The following table contains the change in volume per atom and distance to the site's neighbours of 17 point defects in crystals that contain calcium. None of the values are measured. They were obtained from calculations with PBEsol in VASP 6.6.1.

| crystal | crystal structure | defect | change in volume (%) | mean distance to neighbours (Å) |
|---|---|---|---|---|
| CaC2 | C2/c | 6.25% N | -2.09 | 1.19 |
| CaFeSi2O6 | C2/c | 4.17% N | 0.09 | 1.65 |
| CaB6 | Pm-3m | 2.08% C | -0.79 | 1.66 |
| CaLi4N2 | I4_1/amd | 6.25% Mg | 2.35 | 1.95 |
| CaMgSi2O6 | C2/c | Zn-doped, cell of 40 atoms | 0.25 | 2.10 |
| CaMgF4 | P4/mmm | Na-doped, cell of 24 atoms | -0.56 | 2.35 |
| Ca2Y2As2C | P-6m2 | N-doped, cell of 28 atoms | -1.02 | 2.43 |
| SrCaAsI | Pmm2 | 12.5% Ag, +1% biaxial strain in the (001) plane | -0.78 | 2.45 |
| Na3Ca2LiI2N2 | Fmmm | Sr-doped, cell of 30 atoms | 1.49 | 2.48 |
| CaHF | half-Heusler | Ba-doped, cell of 24 atoms | 6.30 | 2.55 |
| Ca3Cu8 | Im-3m | 6.25% Cd | 3.49 | 2.59 |
| CaSi | Cmcm | 12.5% Sb | 2.86 | 2.72 |
| CaMgS2 | R-3m | In-doped, cell of 28 atoms | 2.13 | 2.77 |
| CaMg2Sb2 | P-3m1 | 25% Ge | -3.81 | 2.90 |
| NaCa2TlI6 | Amm2 | Se-doped, cell of 30 atoms | -1.89 | 2.91 |
| CaSi2 | R-3m | 12.5% Sc | -2.74 | 2.92 |
| CaAuAs | P6_3/mmc | 12.5% La | 0.79 | 3.22 |

The change in volume per atom ranges from -3.81 % for CaMg2Sb2 with 25% Ge to 6.30 % for Ba-doped CaHF. Sorting the crystals by distance to the site's neighbours reveals no consistent pattern in their change in volume per atom.